# Calculated volume per atom and formation energy of crystals that contain silver

The table below holds 11 crystals that contain silver. Its columns give the volume per atom and formation energy. The values come from calculations with r2SCAN in GPAW. Mean atomic mass needs no calculation of the crystal. The formula fixes it.

| crystal | volume per atom (Å³) | formation energy (eV/atom) | mean atomic mass (u) |
|---|---|---|---|
| Ni2AgSn (Heusler) | 14.4 | 0.02 | 86.0 |
| TiZnAg2 (Heusler) | 16.1 | 0.01 | 82.2 |
| Cu3AgSe2 (R-3m) | 17.0 | -0.05 | 76.1 |
| In2NiAgAu (P3m1) | 19.0 | -0.08 | 118.6 |
| Ag2Te (P2_1/c) | 23.0 | -0.09 | 114.4 |
| MgAg2Au (Heusler) | 17.6 | -0.21 | 109.3 |
| Li3AgPd2H4 (Amm2) | 10.4 | -0.33 | 34.6 |
| CuAgGeS3 (Cm) | 20.3 | -0.36 | 56.7 |
| CsMgAgSe2 (P-4m2) | 31.4 | -0.56 | 84.6 |
| YAgTeS (Pmm2) | 25.8 | -1.26 | 89.1 |
| CsKInAgCl6 (F-43m) | 28.5 | -1.64 | 60.7 |

A higher formation energy usually means a smaller volume per atom in this table. The link is a tendency, not an exact one. An exception appears with Cu3AgSe2 and Li3AgPd2H4. Of the two, Cu3AgSe2 has the higher formation energy: -0.05 eV/atom versus -0.33 eV/atom. Its volume per atom, however, is larger: 17.0 Å³ versus 10.4 Å³. The volume per atom is largest for CsMgAgSe2 (31.4 Å³). It is smallest for Li3AgPd2H4 (10.4 Å³).